Values: volume per atom and density of states near the Fermi level of 8 crystals that contain scandium, obtained from WC calculations run in SIESTA 5.4.2.

| crystal | volume per atom (Å³) | DOS within 0.2 eV of the Fermi level (states/eV per atom) |
|---|---|---|
| ScN (rock salt) | 11.2 | 0.029 |
| ScRu (CsCl type) | 16.0 | 0.957 |
| ScAg2 (I4/mmm) | 18.1 | 0.394 |
| KScRu2O6 (I-42m) | 11.3 | 0.681 |
| LuScBiSb (R3m) | 26.8 | 0.178 |
| ScB2 (P6/mmm) | 9.9 | 0.304 |
| Cs2ScCuBr6 (P4/mmm) | 30.3 | 0.120 |
| RbScRu2O6 (I-42m) | 11.5 | 0.648 |

The highest density of states near the Fermi level belongs to ScRu (0.957 states/eV per atom), the lowest to ScN (0.029 states/eV per atom). Sorting by density of states near the Fermi level gives no clear order in volume per atom. For the 3 crystals that contain ruthenium, the density of states near the Fermi level averages 0.762 states/eV per atom. For the others it averages 0.205 states/eV per atom.